## Computed minimum direct gaps, crystals of space group R3

The table lists minimum direct gaps for 8 crystals of space group R3, calculated with B3LYP in VASP 6.6.1. Geometries come from an earlier relaxation with PBE. The mean atomic mass is not a calculated result. It follows from the formula.

| crystal | mean atomic mass (u) | minimum direct gap (eV) |
|---|---|---|
| Ca2ZrHfS6 | 54.22 | 2.9 |
| Cd2GeSnO6 | 51.22 | 2.6 |
| MgGeSn2O6 | 43.03 | 3.6 |
| Zn2GeSnO6 | 41.81 | 3.2 |
| ScAl2BiO6 | 40.39 | 4.7 |
| Mg2GeSnO6 | 33.59 | 4.4 |
| MgTi2GeO6 | 28.87 | 3.5 |
| MgSi2GeO6 | 24.91 | 5.3 |

In most cases a larger minimum direct gap comes with a lower mean atomic mass. Not every pair follows this. For ScAl2BiO6 the minimum direct gap is 4.7 eV, for MgTi2GeO6 it is 3.5 eV, yet the mean atomic mass of ScAl2BiO6, at 40.39 u, is higher than the 28.87 u of MgTi2GeO6. Of the entries, 4 contain magnesium. Their minimum direct gap averages 4.2 eV, that of the others 3.4 eV.